# Crystals of three elements and their volume per atom, band gap, density and birefringence

The following table holds calculated volume per atom, band gap, density and birefringence for 8 crystals of three elements. The unnamed code was used with PBEsol for all of them.

```
crystal           volume per atom (Å³)  band gap (eV)  density (g/cm³)  birefringence, extraordinary less ordinary index
Al3BP4 (P-43m)                    18.0            1.0            2.488                                            0.0000
Cs2PtBr6 (Fm-3m)                  33.2            1.3            5.220                                            0.0000
Na6CdI8 (Fm-3m)                   34.5            2.6            4.058                                            0.0000
NaGaS2 (I-42d)                    22.5            2.6            2.891                                           −0.0014
Cs2PtF6 (Fm-3m)                   20.3            2.8            5.236                                            0.0000
BeCN2 (I-42d)                      6.1            3.7            3.352                                            0.0252
Ba3Ta2O8 (R-3m)                   17.1            4.5            6.752                                            0.0357
BaTiF6 (R-3m)                     14.1            4.5            4.396                                            0.0485
```

The band gap and the birefringence tend to rise together. There may be exceptions. The tendency does not hold for NaGaS2 and Al3BP4. The band gap of NaGaS2 is 2.6 eV, that of Al3BP4 is 1.0 eV. The birefringence of NaGaS2 is -0.0014, that of Al3BP4 is 0.0000, so it is lower for NaGaS2. No crystal in the table has a birefringence above that of BaTiF6, which is 0.0485. No crystal has one below that of NaGaS2, which is -0.0014.